For 11 crystals of three elements, the table gives formation energy, mean nearest-neighbour distance and minimum direct gap. Everything in it was computed with BLYP in SIESTA. Mean atomic mass is just worked out from the formula, so it isn't a computed result like the other columns.

| crystal | structure | mean atomic mass (u) | formation energy (eV/atom) | mean nearest-neighbour distance (Å) | minimum direct gap (eV) |
|---|---|---|---|---|---|
| W2MoO9 | P-3m1 | 50.6 | -2.2326 | 1.931 | 0.400 |
| Zn5CdO6 | Cm | 44.6 | -1.5132 | 2.039 | 0.638 |
| GaInO3 | R-3 | 46.5 | -1.6046 | 2.045 | 1.181 |
| Li4CdP2 | R-3m | 28.9 | -0.6698 | 2.552 | 1.241 |
| MgZn5O6 | Cm | 37.3 | -1.8266 | 2.019 | 1.292 |
| ScInN2 | Cm | 46.9 | -0.9150 | 2.299 | 1.377 |
| Li2AgH3 | C2/m | 20.8 | -0.2270 | 2.079 | 1.528 |
| Hf3SnO8 | Amm2 | 65.2 | -3.1698 | 2.076 | 2.361 |
| V2CdO6 | C2/m | 34.5 | -2.3306 | 1.800 | 2.391 |
| PbTiO3 | R3m | 60.6 | -2.4875 | 2.013 | 2.756 |
| ZrHfO4 | P-4m2 | 55.6 | -3.6505 | 2.082 | 4.210 |

Of all the crystals listed, Li2AgH3 has the highest formation energy and ZrHfO4 the lowest formation energy: -0.2270 eV/atom and -3.6505 eV/atom, respectively. Crystals with a higher mean atomic mass mostly have a lower formation energy, though not in every case.

ScInN2 doesn't fit that tendency. Its mean atomic mass is higher than that of V2CdO6 (46.9 u against 34.5 u), yet its formation energy is higher (-0.9150 eV/atom against -2.3306 eV/atom). Averaged over the 8 crystals that contain oxygen, the formation energy is -2.3519 eV/atom, compared with -0.6039 eV/atom for the others.